Band gaps for a set of crystals of space group C2/m that contain oxygen

Calculations with r2SCAN, performed in the unnamed code, yield the band gaps of the 16 crystals of space group C2/m that contain oxygen listed below. All calculations use structures relaxed beforehand with PBEsol. The mean atomic mass is determined by the formula alone and requires no calculation.

```
crystal       mean atomic mass (u)  band gap (eV)
Ba2LaTaO6                       69          4.144
HfGeO4                          53          4.132
Sc2O3                           28          4.087
Mg3MnO4                         24          2.550
TaNbO5                          51          2.313
In2O3                           56          1.200
Sr4TaRhO8                       54          0.656
Sr4RhSbO8                       50          0.301
Ba2MoSnP4O16                    36          0.299
Al8TeSe3O8                      35          0.208
LuScAl4O8                       33          0.000
TiO                             32          0.000
Co3Pd2PtO6                      57          0.000
LuScMn4O8                       41          0.000
LuScNi4O8                       42          0.000
Sr4RuSbO8                       50          0.000
```

Although the band gap of HfGeO4 (4.132 eV) is close to that of Sc2O3 (4.087 eV), their mean atomic mass differs markedly: 53 u against 28 u. A relation between the band gap and the mean atomic mass is not apparent from these data. A mean band gap of 0.000 eV is found for the 3 crystals that contain lutetium, and one of 1.530 eV for the rest.